# Point defects in crystals that contain palladium: change in volume per atom, density of states near the Fermi level and distance to the site's neighbours

The table lists the change in volume per atom, density of states near the Fermi level and distance to the site's neighbours of 16 point defects in crystals that contain palladium, calculated with r2SCAN in the unnamed code.

| crystal | crystal structure | defect | change in volume (%) | DOS within 0.4 eV of the Fermi level (states/eV per atom) | mean distance to neighbours (Å) |
|---|---|---|---|---|---|
| MgPd3 | Cu3Au type | 25% Ce | 3.8 | 0.651 | 2.85 |
| V3Pd | Pm-3n | 8.33% Mo | 1.2 | 1.245 | 2.80 |
| Ti2Pd | I4/mmm | Ag-doped, cell of 27 atoms | 0.8 | 0.709 | 2.77 |
| TiPd3 | P6_3/mmc | Nb-doped, cell of 48 atoms | 0.3 | 0.504 | 2.76 |
| LiMnPd2 | Heusler | Bi-doped, cell of 32 atoms | 3.6 | 0.302 | 2.76 |
| NiCuPdSn | Pmmm | 25% Ag | 1.4 | 0.439 | 2.75 |
| SrPd2As2 | P4/mmm | 25% In | 6.6 | 0.329 | 2.74 |
| ThAl8Pd4 | I4/mmm | Ag-doped, cell of 26 atoms | 0.9 | 0.306 | 2.73 |
| Pd | fcc | 3.7% Re | -0.4 | 1.464 | 2.71 |
| PdPtSi2 | P2_1/m | 25% Ge, −3% biaxial strain in the (010) plane | 1.6 | 0.224 | 2.63 |
| NiPdSi2 | Pmn2_1 | Ag-doped, cell of 32 atoms | 0.8 | 0.290 | 2.63 |
| MnPd | CsCl type | Ni-doped, cell of 32 atoms | -1.0 | 0.480 | 2.62 |
| PdGe | Pnma | 12.5% Si | -1.0 | 0.269 | 2.61 |
| NiPdSiGe | Pm | Al-doped, cell of 32 atoms | -0.3 | 0.272 | 2.58 |
| BaZnPdSb2 | P4/nmm | P-doped, cell of 30 atoms | -1.6 | 0.278 | 2.51 |
| ThPd2Si2 | I4/mmm | Pt-doped, cell of 25 atoms | 0.0 | 0.446 | 2.48 |

The largest distance to the site's neighbours belongs to MgPd3 with 25% Ce (2.85 Å), the smallest distance to the site's neighbours to Pt-doped ThPd2Si2 (2.48 Å). Crystals with a larger change in volume per atom mostly have a larger distance to the site's neighbours as well. PdPtSi2 with 25% Ge and Nb-doped TiPd3 run against this tendency. PdPtSi2 with 25% Ge has the larger change in volume per atom, 1.6 % against 0.3 %, but its distance to the site's neighbours, 2.63 Å, is smaller than the 2.76 Å of Nb-doped TiPd3. Likewise, SrPd2As2 with 25% In has a larger change in volume per atom than V3Pd with 8.33% Mo (6.6 % vs. 1.2 %) and nevertheless a smaller distance to the site's neighbours (2.74 Å vs. 2.80 Å). The 4 crystals that contain silicon have a mean distance to the site's neighbours of 2.58 Å. The others have a mean of 2.72 Å.